Maximum shift of a host atom, defect formation energy and outward shift of the neighbours of point defects in crystals that contain selenium

The table lists the maximum shift of a host atom, defect formation energy and outward shift of the neighbours of 12 point defects in crystals that contain selenium, all calculated with PET-OMat-S in UPET 0.3.1.

```
crystal      crystal structure                                                       defect  max. shift of a host atom (Å)  defect formation energy (eV)  mean outward shift of neighbours (Å)
Pb4SeS3                   R-3m             Se-on-S antisite (site 1 of 2), cell of 32 atoms                           0.06                           0.0                                 0.051
Hg2SeS                    P3m1                           S-on-Se antisite, cell of 36 atoms                           0.10                           0.1                                −0.086
Tl3AsSe2S                   Cm                                 As vacancy, cell of 27 atoms                           1.80                           1.4                                −0.645
Zn5Te2Se2S                 R3m                  Zn vacancy (next to 4 Te), cell of 29 atoms                           0.24                           1.7                                −0.230
MgPbTeSe                   R3m                          Te-on-Pb antisite, cell of 28 atoms                           0.39                           1.8                                 0.036
Ga2SeS                       –  Ga vacancy (next to 1 Ga and 3 Se), sheet, cell of 35 atoms                           1.36                           2.1                                −0.325
WSeS                         –            Se vacancy (site 3 of 3), sheet, cell of 26 atoms                           0.08                           2.7                                −0.013
Cd3HgSe4                   R3m                   Se vacancy (site 1 of 4), cell of 31 atoms                           0.79                           2.7                                −0.240
Zn2Cd4Se3S3               P3m1                   Cd vacancy (site 3 of 4), cell of 35 atoms                           0.27                           2.8                                −0.213
Sc2SeO2                 I4/mmm                                 Se vacancy, cell of 44 atoms                           0.28                           3.0                                −0.069
Zn5CdSe2S4                P3m1            Se-on-Zn antisite (site 5 of 5), cell of 36 atoms                           0.22                           3.4                                 0.182
WMo2Se6                      –     Se-on-Mo antisite (site 1 of 2), sheet, cell of 27 atoms                           0.20                           4.7                                 0.129
```

The largest maximum shift of a host atom belongs to the As vacancy in Tl3AsSe2S (1.80 Å) and the smallest to the Se-on-S antisite in Pb4SeS3 (0.06 Å). On the whole, the maximum shift of a host atom is smaller where the outward shift of the neighbours is larger. An exception is the Te-on-Pb antisite in MgPbTeSe: its outward shift of the neighbours is larger than that of the S-on-Se antisite in Hg2SeS (0.036 Å against −0.086 Å), yet its maximum shift of a host atom is larger (0.39 Å against 0.10 Å).

The defects are neutral, and their energies refer to atoms exchanged with the pure elements.